Below are 10 films with (110) faces that contain sulfur with their electron affinity and minimum direct gap. All values are calculated: PBEsol, run in GPAW with local orbitals.

| crystal | crystal structure | film | electron affinity (eV) | minimum direct gap (eV) |
|---|---|---|---|---|
| Cd5S3O2(110) | – | 10 Å, O at the surface | 4.71 | 0.742 |
| In2TeS(110) | Pmn2_1 | 7.8 Å | 4.55 | 0.761 |
| Cd5Te2S3(110) | – | 10 Å, Te at the surface | 4.01 | 0.938 |
| CuInS2(110) | I-42d | 5.8 Å | 4.15 | 0.949 |
| Zn5Te2S3(110) | – | 10 Å, Te at the surface | 3.26 | 1.382 |
| MgCdS2(110) | P4/mmm | 10.6 Å | 4.57 | 1.444 |
| CdS(110) | – | 10 Å, S at the surface | 4.44 | 1.573 |
| SiS2(110) | I-42d | 9.5 Å | 3.99 | 2.410 |
| ZnS(110) | – | 10 Å, S at the surface | 3.64 | 2.429 |
| KHS(110) | Pmc2_1 | 4.1 Å | 1.02 | 3.132 |

Where the electron affinity is larger, the minimum direct gap is mostly smaller. MgCdS2(110) and Cd5Te2S3(110) go against this. MgCdS2(110) has the larger electron affinity (4.57 eV against 4.01 eV), yet its minimum direct gap is larger: 1.444 eV against 0.938 eV. I split the table: 3 crystals contain tellurium, with a mean minimum direct gap of 1.027 eV. The rest have a mean of 1.811 eV.